Listed below are the calculated volume per atom and Poisson's ratio of 11 crystals that contain molybdenum. All values come from GFN1-xTB calculations carried out in tblite 0.8.0.

| crystal | structure | volume per atom (Å³) | Poisson's ratio |
|---|---|---|---|
| TaMo3S8 | P-6m2 | 17.648 | 0.312 |
| WMoSe2S2 | Pm | 18.205 | 0.249 |
| TaW2MoS8 | P3m1 | 17.122 | 0.302 |
| WMoSe4 | P-6m2 | 19.350 | 0.249 |
| WMo3Se12 | P4 | 26.513 | 0.369 |
| Nb2Mo2SeS5 | Pm | 17.417 | 0.237 |
| TaW12Mo | P-1 | 16.821 | 0.287 |
| WMoSeS3 | P3m1 | 17.730 | 0.273 |
| W2Mo2TeSe7 | P3m1 | 19.345 | 0.238 |
| TiMoS4 | Pm | 17.417 | 0.337 |
| NbWMo2S8 | Pmm2 | 17.151 | 0.304 |

In this set of crystals, the Poisson's ratio does not follow the volume per atom in any recognizable way. Separating the 7 crystals that contain sulfur from the rest gives a mean volume per atom of 17.527 Å³ for the former and 20.507 Å³ for the latter.

Among these crystals, the volume per atom of WMo3Se12 is the largest, at 26.513 Å³. That of TaW12Mo is the smallest, at 16.821 Å³. For TaMo3S8 and Nb2Mo2SeS5, the volume per atom is nearly equal (17.648 Å³ and 17.417 Å³), while the Poisson's ratio differs markedly (0.312 and 0.237).

Not all of the crystals considered here are necessarily accessible, since calculations of this kind do not decide that, and some exist only on paper.